### Computed minimum direct gaps of crystals of space group Amm2

Below you will find minimum direct gaps of 14 crystals of space group Amm2. The numbers come from HSE06 calculations run in VASP 6.6.1. The crystal structures had been relaxed beforehand with r2SCAN. Unlike the other columns, mean atomic mass follows from the chemical formula alone.

```
crystal	mean atomic mass (u)	minimum direct gap (eV)
In8As5P3	86.63	0.7
AlGa2InSb4	96.04	0.7
B4BiP3	43.14	0.8
AlGa2InAs4	72.62	1.2
Al4SbAs3	56.81	1.5
YSc3In2N6	44.79	2.0
AlGa2InP4	50.64	2.1
Al4AsP3	34.47	2.2
Sc5GaN6	31.55	2.6
Sc3Al2GaN6	28.55	2.8
Sr2TiPbO6	52.63	3.0
TaNb2VO10	41.26	3.3
TiGeO3	33.70	3.4
Zr2HfTiO8	44.73	4.5
```

In AlGa2InP4 2.1 eV, AlGa2InAs4 1.2 eV, AlGa2InSb4 0.7 eV, where only one element changes down a group, the minimum direct gap decreases step by step. In most cases a larger minimum direct gap goes along with a lower mean atomic mass. The trend breaks for Zr2HfTiO8 and Sc5GaN6. With 4.5 eV against 2.6 eV, the minimum direct gap of Zr2HfTiO8 is larger, while its mean atomic mass of 44.73 u is higher than the 31.55 u of Sc5GaN6. As usual with this kind of calculation, it is not clear that every crystal here can be made. Some exist only on paper.